### Table of maximum shift of a host atom and outward shift of the neighbours: point defects in crystals that contain silicon

Here are the maximum shift of a host atom and outward shift of the neighbours of 13 point defects in crystals that contain silicon. None of these values is taken from experiment: each comes from my own Tersoff calculation in LAMMPS 22 Jul 2025.

| crystal | crystal structure | defect | max. shift of a host atom (Å) | mean outward shift of neighbours (Å) |
|---|---|---|---|---|
| Si7C | P-43m | Si-on-C antisite, cell of 32 atoms | 0.377 | 0.377 |
| Si5C | P-6m2 | Si-on-C antisite, cell of 36 atoms | 0.331 | 0.315 |
| Si5C3 | P-43m | Si-on-C antisite, cell of 32 atoms | 0.299 | 0.297 |
| SiGe3 | Cm | Ge vacancy (site 3 of 9), cell of 35 atoms | 0.202 | 0.155 |
| SiGe2 | Pmn2_1 | Si vacancy (site 1 of 2), cell of 23 atoms | 0.176 | 0.155 |
| Si3Ge5 | Cm | Ge-on-Si antisite (site 2 of 3), cell of 32 atoms | 0.034 | 0.033 |
| SiGe7 | Amm2 | Ge-on-Si antisite, cell of 32 atoms | 0.034 | 0.033 |
| SiGe5 | C222_1 | Ge-on-Si antisite, cell of 24 atoms | 0.030 | 0.030 |
| Si3Ge | R3m | Si-on-Ge antisite (site 1 of 2), cell of 32 atoms | 0.036 | −0.030 |
| Si7Ge3 | Imm2 | Si-on-Ge antisite (site 1 of 2), cell of 30 atoms | 0.035 | −0.034 |
| SiGe | wurtzite | Si-on-Ge antisite, cell of 48 atoms | 0.035 | −0.035 |
| SiO2 | P6_322 | O vacancy (site 1 of 2), cell of 35 atoms | 0.884 | −0.296 |
| Si2Ge | P3m1 | Ge vacancy (site 2 of 2), cell of 23 atoms | 2.551 | −0.660 |

Knowing the maximum shift of a host atom of a crystal in this table tells me little about its outward shift of the neighbours. The maximum shift of a host atom ranges from 0.030 Å for the Ge-on-Si antisite in SiGe5 up to 2.551 Å for the Ge vacancy in Si2Ge.